### Crystals of four elements: maximum zone-centre phonon frequency without LO shift and band gap

For this report, 13 crystals of four elements were studied. Their maximum zone-centre phonon frequency without LO shift and band gap, as calculated with r2SCAN in the unnamed code, are shown in the table. The mean atomic mass does not come from the calculations, since it is fixed by the chemical formula.

```
crystal     structure  max. phonon at Γ, no LO shift (cm⁻¹)  mean atomic mass (u)  band gap (eV)
Ca2MgTeO6       Fm-3m                                 853.5                  32.8          3.824
CaAlAsO        P6_3mc                                 796.1                  39.5          2.536
La2SbClF2        P4mm                                 284.5                  78.8          0.490
NiCuAgSn        F-43m                                 183.5                  87.2          0.000
K2TaNbO6        Fm-3m                                 910.8                  44.8          2.243
AlGaCu2Te4        I-4                                 303.3                  91.8          0.965
Li2NbBiO6         R-3                                 772.7                  41.2          1.910
HfNbMoC         P-6m2                                 609.9                  94.8          0.000
InAgGeSe4         I-4                                 272.6                  87.3          1.358
Al2SiGeO7          Cm                                1125.0                  24.2          4.550
LiAgB2Te4         I-4                                 527.8                  80.9          1.709
Ba2HfTiO6        P4mm                                 761.4                  59.7          2.939
ScGaSi2O7          C2                                1138.5                  25.7          4.877
```

The band gap and the maximum zone-centre phonon frequency without LO shift seem to follow each other: in most cases, a crystal with a larger band gap also has a higher maximum zone-centre phonon frequency without LO shift. InAgGeSe4 departs from this tendency: its band gap is larger than that of HfNbMoC (1.358 eV against 0.000 eV), yet its maximum zone-centre phonon frequency without LO shift is lower (272.6 cm⁻¹ against 609.9 cm⁻¹). Among these crystals, the maximum zone-centre phonon frequency without LO shift is highest for ScGaSi2O7 (1138.5 cm⁻¹) and lowest for NiCuAgSn (183.5 cm⁻¹). A mean maximum zone-centre phonon frequency without LO shift of 908.3 cm⁻¹ is found for the 7 crystals that contain oxygen, while the other crystals have a mean of 363.6 cm⁻¹.